The densities of states near the Fermi level of 17 crystals that contain calcium were calculated with PBE, using Elk, and are collected in the table. Geometries were taken from a prior relaxation with PBEsol. The column for mean atomic mass is derived from the formula and does not depend on the calculations.

| crystal | mean atomic mass (u) | DOS within 0.2 eV of the Fermi level (states/eV per atom) |
|---|---|---|
| CaMn (CsCl type) | 47.51 | 1.22 |
| CaMnFeP2 (I-4m2) | 42.56 | 0.85 |
| CaHg (CsCl type) | 120.33 | 0.56 |
| Ca2LiIn (Heusler) | 50.48 | 0.56 |
| CaSi2 (P6/mmm) | 32.08 | 0.51 |
| CaNi2As2 (I4/mmm) | 61.46 | 0.49 |
| CaSi (Cmcm) | 34.08 | 0.45 |
| CaSi2 (fluorite) | 32.08 | 0.45 |
| CaCu5 (P6/mmm) | 59.63 | 0.43 |
| CaNi2P2 (I4/mmm) | 43.88 | 0.43 |
| CaPd (CsCl type) | 73.25 | 0.40 |
| CaPd2As2 (I4/mmm) | 80.55 | 0.36 |
| CaPd2P2 (I4/mmm) | 62.97 | 0.36 |
| CaRu2P2 (I4/mmm) | 60.83 | 0.28 |
| CaNbO3 (cubic perovskite) | 36.20 | 0.24 |
| CaSi2 (CdI2 type) | 32.08 | 0.19 |
| CaAl2Si2 (P-3m1) | 30.04 | 0.14 |

The density of states near the Fermi level ranges from 0.14 states/eV per atom for CaAl2Si2 to 1.22 states/eV per atom for CaMn. In this set, mean atomic mass and density of states near the Fermi level do not appear to be related in any clear way.